## A table of minimum direct gaps for crystals of three elements

This table brings together 11 crystals of three elements and their minimum direct gaps. The numbers come from B3PW91 calculations run in PySCF 2.15.1. All calculations start from crystal structures relaxed with PBEsol. Unlike the other columns, the mean atomic mass needs no calculation: it comes straight from the formula.

| crystal | structure | mean atomic mass (u) | minimum direct gap (eV) |
|---|---|---|---|
| PbTiO3 | P4mm | 60.6 | 3.80 |
| ZrPdSn | half-Heusler | 105.5 | 1.87 |
| CdPbSe2 | P3m1 | 119.4 | 2.64 |
| Sb3AsSe3 | R3m | 96.7 | 2.35 |
| Tl3AsSe3 | R3m | 132.1 | 1.19 |
| Cd3HgS4 | P3m1 | 83.3 | 1.74 |
| Ga4As3P | Amm2 | 66.8 | 1.91 |
| Li2CN2 | I4/mmm | 10.8 | 5.52 |
| KNa2Sb | Heusler | 51.7 | 1.94 |
| Al3Sb2As | I-4m2 | 66.6 | 1.99 |
| BaAgSb | P6_3/mmc | 122.3 | 1.31 |

On the whole, crystals with a higher mean atomic mass have a smaller minimum direct gap, though not every pair follows this. Not every crystal fits, though. CdPbSe2 has a higher mean atomic mass than Ga4As3P (119.4 u against 66.8 u), yet a larger minimum direct gap (2.64 eV against 1.91 eV). Looking down the minimum direct gap column, the largest value belongs to Li2CN2 (5.52 eV) and the smallest to Tl3AsSe3 (1.19 eV).